For 16 crystals that contain aluminium, the table lists densities of states near the Fermi level. These are calculated values, obtained with PBE in SIESTA. For the geometries, I used structures that had been relaxed with PBEsol beforehand. The mean atomic mass isn't a calculated result, of course: it follows directly from the formula.

| crystal | mean atomic mass (u) | DOS within 0.2 eV of the Fermi level (states/eV per atom) |
|---|---|---|
| La6MgAl (P4/mmm) | 110.59 | 1.246 |
| Al2Au (I4/mcm) | 83.64 | 0.349 |
| AlMo3 (Pm-3n) | 78.71 | 0.428 |
| AlCoAg2 (P3m1) | 75.41 | 0.637 |
| AlGa2Sb2P (P3m1) | 73.49 | 0.040 |
| Zr2Al (P6_3/mmc) | 69.81 | 0.905 |
| Al4CuPt (R-3m) | 61.09 | 0.343 |
| Al4Ni3Pt (Cmmm) | 59.89 | 0.400 |
| Al4Ni3Pt (P4/mmm) | 59.89 | 0.411 |
| Ti3Al2WC2 (P3m1) | 50.68 | 0.353 |
| Al2RuBiO6 (R3) | 46.00 | 0.424 |
| Al3Mo (I4/mmm) | 44.22 | 0.759 |
| TiAl2Co2 (I4mm) | 43.94 | 0.712 |
| Al2Ga (C2/m) | 41.23 | 0.387 |
| Al3Co2 (C2/m) | 39.76 | 0.528 |
| AlInO3 (cubic perovskite) | 37.96 | 0.233 |

The density of states near the Fermi level ranges from 0.040 states/eV per atom for AlGa2Sb2P up to 1.246 states/eV per atom for La6MgAl. Comparing density of states near the Fermi level with mean atomic mass across these crystals, I find no recognisable pattern.